All values below come from LDA calculations in GPAW 26.7.0 and give the minimum optical phonon frequency, elastic constant C44, elastic constant C33 and elastic constant C13 of 7 crystals of space group P4/mmm.

```
crystal  min. optical phonon at Γ (cm⁻¹)  C44 (GPa)  C33 (GPa)  C13 (GPa)
Ta3Nb                              103.2      58.97      296.7      166.5
CoRuSi2                            132.4      77.97      453.7      176.5
Ga2NiRu                            124.7      93.79      339.9      162.8
Al2NiCu                            154.2     122.70      197.6      143.6
Al2CoCu                            159.7     129.63      198.8      147.5
Al2CoRu                            185.0     138.45      359.4      154.8
ZrTaCN                             181.6     155.79      674.9      119.7
```

Of all entries, Al2CoRu has the highest minimum optical phonon frequency, 185.0 cm⁻¹, and Ta3Nb the lowest, 103.2 cm⁻¹. Crystals with a higher minimum optical phonon frequency tend to have a higher elastic constant C44 as well. Not every pair follows the rule. The minimum optical phonon frequency of CoRuSi2 is higher than that of Ga2NiRu, 132.4 cm⁻¹ against 124.7 cm⁻¹, yet its elastic constant C44, 77.97 GPa, is lower than that of Ga2NiRu, 93.79 GPa. Crystals that contain aluminium (3 in the table) average 166.3 cm⁻¹ in minimum optical phonon frequency, against 135.5 cm⁻¹ for the others.